Below are the effective electron mass and mean nearest-neighbour distance of 7 crystals that contain antimony, all calculated in VASP at the mBEEF level.

```
crystal,structure,electron mass (mₑ),mean nearest-neighbour distance (Å)
InSbF6,R-3,0.857,2.0276
Al2GaSbP2,Imm2,0.209,2.4331
ZnAlSbS,R3m,0.194,2.4221
MgZnSi2Sb2As2,C2,0.177,2.4786
CdSiSbAs,I2_12_12_1,0.062,2.5124
ZnGeSbP,I2_12_12_1,0.051,2.4465
CdSiSb2,I-42d,0.043,2.6446
```

Broadly, effective electron mass and mean nearest-neighbour distance run opposite, so a larger effective electron mass usually means a smaller mean nearest-neighbour distance. Compare Al2GaSbP2 and ZnAlSbS: the effective electron mass is 0.209 mₑ against 0.194 mₑ, so larger for Al2GaSbP2, but the mean nearest-neighbour distance of Al2GaSbP2, 2.4331 Å, is larger than the 2.4221 Å of ZnAlSbS. Of all entries, CdSiSb2 has the largest mean nearest-neighbour distance, at 2.6446 Å, while InSbF6 has the smallest, at 2.0276 Å.